The following table gives calculated values for 14 crystals of space group P3m1 that contain nickel. The density, formation energy and density of states near the Fermi level were computed with PBEsol, and all runs were performed with Quantum ESPRESSO.

| crystal | density (g/cm³) | formation energy (eV/atom) | DOS within 0.2 eV of the Fermi level (states/eV per atom) |
|---|---|---|---|
| MnFeNiPd | 10.07 | 0.0815 | 1.263 |
| CoNiPd2 | 10.75 | 0.0640 | 1.190 |
| MnFeNi | 9.23 | 0.0348 | 1.267 |
| FeNiPt | 13.63 | -0.0531 | 0.844 |
| In2NiCu2Au | 11.31 | -0.0636 | 0.292 |
| CoNiRuGe6 | 7.84 | -0.1659 | 0.457 |
| AlIn5Ni3 | 7.78 | -0.1679 | 0.430 |
| Al4Ni3Cu2Ir | 7.42 | -0.3686 | 0.513 |
| Ni3PtSiGe | 10.99 | -0.4439 | 0.551 |
| Al3NiCuRu | 6.68 | -0.5081 | 0.511 |
| CoNiIrSi6 | 6.51 | -0.5228 | 0.230 |
| NiPdSi | 8.47 | -0.5241 | 0.499 |
| Al2GaNi2 | 5.96 | -0.5652 | 0.267 |
| LiNiSeS | 4.81 | -0.6475 | 0.645 |

Crystals with a higher formation energy tend to have a higher density as well, although the relation is not strict. MnFeNiPd and FeNiPt form an exception: the higher formation energy belongs to MnFeNiPd (0.0815 eV/atom, compared with -0.0531 eV/atom), whereas its density (10.07 g/cm³) is lower than that of FeNiPt (13.63 g/cm³). Likewise, MnFeNi has a higher formation energy than Ni3PtSiGe (0.0348 eV/atom and -0.4439 eV/atom, respectively), while the density of MnFeNi, 9.23 g/cm³, is lower than the value of 10.99 g/cm³ found for Ni3PtSiGe. At the upper end of the range, MnFeNiPd reaches a formation energy of 0.0815 eV/atom. At the lower end stands LiNiSeS, with -0.6475 eV/atom. Averaged over the 3 crystals that contain iron, the formation energy is 0.0211 eV/atom. For the remaining crystals the mean is -0.3558 eV/atom.